### Computed band gaps for a set of crystals of space group R-3

Using Elk at the PBEsol level, we have calculated the band gaps of 9 crystals of space group R-3. The results are collected in the table below. Values of the mean atomic mass are derived from the formula rather than from the calculations.

```
crystal    band gap (eV)  mean atomic mass (u)
MgTiO3             3.608                  24.0
Sc2O3              4.113                  27.6
MgSnO3             2.719                  38.2
Na2SnTeO6          1.282                  38.8
CdPtH6             0.838                  39.2
Na2WSnO6           2.868                  44.5
GaInO3             1.672                  46.5
TiTa6              0.000                 161.9
ZrTiTa12           0.000                 165.0
```

Averaged over the 6 crystals that contain oxygen, the band gap is 2.710 eV. For the other crystals the mean is 0.279 eV. The mean atomic mass and the band gap broadly move in opposite directions: where the former is higher, the latter is usually smaller. Na2WSnO6 and Na2SnTeO6 run counter to this tendency. The mean atomic mass of Na2WSnO6 (44.5 u) exceeds that of Na2SnTeO6 (38.8 u), whereas the band gap of Na2WSnO6 (2.868 eV) is larger than that of Na2SnTeO6 (1.282 eV).